# Crystals that contain palladium, computed minimum optical phonon frequency, longitudinal speed of sound and volume per atom

Below are minimum optical phonon frequency, longitudinal speed of sound and volume per atom of 10 crystals that contain palladium. The values come from PET-OMAD-S calculations run in UPET.

| crystal | structure | min. optical phonon at Γ (cm⁻¹) | longitudinal speed of sound (km/s) | volume per atom (Å³) |
|---|---|---|---|---|
| VPd2 | Immm | 138 | 5.60 | 13.84 |
| AlPd | P2_13 | 127 | 5.54 | 14.24 |
| PdS | P4_2/mmc | 120 | 4.54 | 18.35 |
| BePd2 | I4/mmm | 103 | 5.25 | 12.14 |
| LaPd3 | Cu3Au type | 100 | 5.99 | 17.60 |
| Pd2BiAs | P-6m2 | 83 | 3.55 | 19.64 |
| InPd2Bi | Pmn2_1 | 62 | 3.54 | 19.42 |
| PdWSi | Cm | 48 | 5.07 | 14.29 |
| La2Pd3Pt3 | P-4m2 | 29 | 4.34 | 17.75 |
| PdSeS | Pca2_1 | 28 | 3.30 | 19.77 |

- Longitudinal speed of sound and volume per atom tend to move in opposite directions: where longitudinal speed of sound is higher, volume per atom is usually smaller.
- LaPd3 and BePd2 break the pattern. Longitudinal speed of sound: 5.99 km/s for LaPd3, 5.25 km/s for BePd2. Volume per atom: 17.60 Å³ for LaPd3, 12.14 Å³ for BePd2, so the volume per atom of LaPd3 is larger.
- Volume per atom ranges from 12.14 Å³ for BePd2 to 19.77 Å³ for PdSeS.